Table of crystals of two elements with band gaps

For 6 crystals of two elements I ran Hartree-Fock calculations in VASP. The table gives the resulting band gaps. The structures were relaxed beforehand with r2SCAN. The mean atomic mass column comes straight from the formula.

```
crystal    structure  mean atomic mass (u)  band gap (eV)
PbO2            Pa-3                    80          6.843
InSe            Pnnm                    97          6.992
InS             Pnnm                    73          8.001
ZnS      zinc blende                    49         10.284
SnO2          rutile                    50         12.072
CeO2        fluorite                    57         13.987
```

CeO2 has the largest band gap in the table, 13.987 eV. PbO2 has the smallest, 6.843 eV. Where the band gap is larger, the mean atomic mass is mostly lower.

Compare CeO2 and ZnS. The band gap of CeO2 is larger (13.987 eV against 10.284 eV), but its mean atomic mass, 57 u, is higher than that of ZnS, 49 u. Crystals that contain oxygen (3 of them) show a mean band gap of 10.967 eV. The others show 8.426 eV.